Table of mean nearest-neighbour distance and formation energy for crystals of space group Cm

The table lists 9 crystals of space group Cm together with their mean nearest-neighbour distance and formation energy, calculated with PBEsol in VASP. Mean atomic masses are included for reference. They are fixed by the formula and are not calculated quantities.

```
crystal     mean nearest-neighbour distance (Å)  formation energy (eV/atom)  mean atomic mass (u)
LaY3Pt4Bi4                                 2.87                      −1.045                168.49
LiSbSe2                                    2.65                      −0.633                 71.66
Co2NiRuSi8                                 2.31                      −0.502                 41.86
GeSnSeS                                    2.61                      −0.324                 75.59
CrMoCN                                     1.98                      −0.221                 43.49
Sb4Te3Se2S                                 2.75                       0.025                105.98
CoNiPd2                                    2.52                       0.048                 82.62
TaSi5SnC5                                  1.92                       0.167                 41.68
Si6GeC3                                    1.90                       0.267                 27.72
```

The mean nearest-neighbour distance and the mean atomic mass tend to rise together across the table. The tendency does not hold for LiSbSe2 and CoNiPd2. With a mean nearest-neighbour distance of 2.65 Å, LiSbSe2 exceeds CoNiPd2 (2.52 Å), but the mean atomic mass of LiSbSe2, 71.66 u, is lower than that of CoNiPd2, 82.62 u. The largest mean nearest-neighbour distance in the table belongs to LaY3Pt4Bi4, with 2.87 Å, and the smallest to Si6GeC3, with 1.90 Å.